Change in volume per atom, maximum gap near the Fermi level and distance to the site's neighbours of antimony-doped crystals: calculated values

The following table gives calculated values of the change in volume per atom, maximum gap near the Fermi level and distance to the site's neighbours for 20 antimony-doped crystals. All calculations were carried out with PBEsol in the unnamed code.

| crystal | crystal structure | defect | change in volume (%) | max. gap near the Fermi level (eV) | mean distance to neighbours (Å) |
|---|---|---|---|---|---|
| Cd5HgS6 | P3m1 | Sb-doped, cell of 36 atoms | 1.75 | 0.26 | 2.729 |
| Mg2Pb4Se3S3 | Cm | Sb-doped, cell of 24 atoms | 1.62 | 0.22 | 3.036 |
| Cd2SiGeO6 | R3 | Sb-doped, cell of 40 atoms | 4.46 | 1.53 | 2.021 |
| CrF2 | P2_1/c | Sb-doped, −1.2% biaxial strain in the (100) plane, cell of 36 atoms | 4.24 | 0.32 | 2.239 |
| AlAgHg2S4 | I-42m | Sb-doped, cell of 32 atoms | 2.10 | 0.71 | 2.660 |
| SrTiO3 | I4/mcm | Sb-doped, cell of 40 atoms | 1.25 | 2.21 | 1.968 |
| HfTi2VO8 | P2 | Sb-doped, cell of 48 atoms | −0.08 | 1.86 | 2.007 |
| Zn3CdSe4 | P-43m | Sb-doped, cell of 32 atoms | 2.61 | 0.77 | 2.781 |
| ZrTiPb2O6 | P4mm | Sb-doped, cell of 40 atoms | 0.84 | 2.28 | 1.930 |
| PbTe | rock salt | Sb-doped, cell of 32 atoms | −0.93 | 0.44 | 3.143 |
| La2MgGeO6 | R-3 | Sb-doped, cell of 70 atoms | 2.12 | 3.40 | 2.073 |
| LiTa2AgO6 | R3 | Sb-doped, cell of 40 atoms | −0.19 | 1.93 | 1.997 |
| CdSiP2 | I-42d | Sb-doped, cell of 32 atoms | 2.93 | 0.96 | 2.566 |
| La3SO3 | R-3 | Sb-doped, cell of 28 atoms | 3.43 | 0.54 | 3.138 |
| CdPbSeS | R3m | Sb-doped, cell of 28 atoms | −0.62 | 0.91 | 2.639 |
| Zr2HfTiO8 | C222 | Sb-doped, cell of 36 atoms | 0.40 | 2.43 | 2.085 |
| MgCN2 | P6_3/mmc | Sb-doped, cell of 72 atoms | 2.77 | 2.33 | 2.457 |
| GaN | zinc blende | Sb-doped, cell of 32 atoms | 3.56 | 1.08 | 2.202 |
| Zn3HgS4 | Pm | Sb-doped, +2% biaxial strain in the (010) plane, cell of 32 atoms | 0.80 | 0.72 | 2.572 |
| TiNi4SiO8 | F-43m | Sb-doped, cell of 28 atoms | 5.91 | 0.31 | 2.239 |

- In most cases, a crystal with a larger distance to the site's neighbours than another had a smaller maximum gap near the Fermi level.
- This did not hold for Sb-doped Zn3CdSe4 and Sb-doped TiNi4SiO8. The distance to the site's neighbours of Sb-doped Zn3CdSe4 was larger (2.781 Å against 2.239 Å), while its maximum gap near the Fermi level was larger (0.77 eV against 0.31 eV).
- Splitting the table into the 6 crystals that contain sulfur and the rest gave mean values of the distance to the site's neighbours of 2.796 Å and 2.265 Å, respectively.
- The values of the distance to the site's neighbours spanned the range between Sb-doped ZrTiPb2O6, with 1.930 Å, and Sb-doped PbTe, with 3.143 Å.